Calculated Debye temperature and band gap for a set of crystals of space group Pm

The following table summarizes calculated Debye temperature and band gap for 10 crystals of space group Pm. The calculations employed PBEsol as implemented in the unnamed code.

| crystal | elastic Debye temperature (K) | band gap (eV) |
|---|---|---|
| Al4Ga2Sb3As3 | 308.4 | 0.386 |
| Al3GaAs2P2 | 420.9 | 1.236 |
| SbAs3 | 253.4 | 0.000 |
| AlGa3As2P2 | 389.0 | 1.167 |
| Al2Ga3In2BP8 | 424.1 | 0.679 |
| Mg2ZnCdO4 | 392.7 | 1.175 |
| BiSbAs2O8 | 289.1 | 3.224 |
| La3YO6 | 326.4 | 3.746 |
| AlGa5As3P3 | 384.9 | 1.129 |
| Al2AsP | 442.8 | 1.190 |

Within this table, no clear relation between the band gap and the Debye temperature is apparent. Band gaps calculated with PBEsol are usually smaller than the measured values.